**Bulk modulus, density, Young's modulus and volume per atom in crystals of space group C2/m**

The table lists the bulk modulus, density, Young's modulus and volume per atom of 13 crystals of space group C2/m, calculated with PET-MAD-S 1.6 in UPET.

| crystal | bulk modulus (GPa) | density (g/cm³) | Young's modulus (GPa) | volume per atom (Å³) |
|---|---|---|---|---|
| Na2In2S3 | 32.67 | 3.59 | 42 | 24.6 |
| Li2Pd2PtSN8 | 125.87 | 6.32 | 144 | 10.6 |
| HfSi2GeO8 | 264.27 | 6.48 | 396 | 9.3 |
| Zr5TiN6 | 213.14 | 6.91 | 331 | 11.8 |
| Ti2Nb3N5 | 273.37 | 7.20 | 332 | 10.3 |
| Pb6TeSe2S3 | 37.27 | 7.68 | 56 | 29.3 |
| Pb4TeSe2S | 46.69 | 7.89 | 58 | 30.2 |
| TaMoAs3 | 107.74 | 9.00 | 177 | 18.5 |
| CuAu2Sn3 | 81.01 | 10.46 | 68 | 21.5 |
| WMo2N3 | 311.14 | 11.58 | 441 | 10.0 |
| TaMoC2 | 270.31 | 11.59 | 344 | 10.8 |
| Hf3CN2 | 220.54 | 13.34 | 379 | 11.9 |
| W6C5 | 362.35 | 16.27 | 461 | 10.8 |

- In most cases, the Young's modulus is higher where the bulk modulus is higher.
- Comparing Ti2Nb3N5 with HfSi2GeO8 gives a counterexample. The bulk modulus of Ti2Nb3N5 (273.37 GPa) exceeds that of HfSi2GeO8 (264.27 GPa), while the Young's modulus of Ti2Nb3N5 (332 GPa) is lower than that of HfSi2GeO8 (396 GPa).
- The mean bulk modulus is 60.62 GPa among the 4 crystals that contain sulfur and 233.76 GPa among the remainder.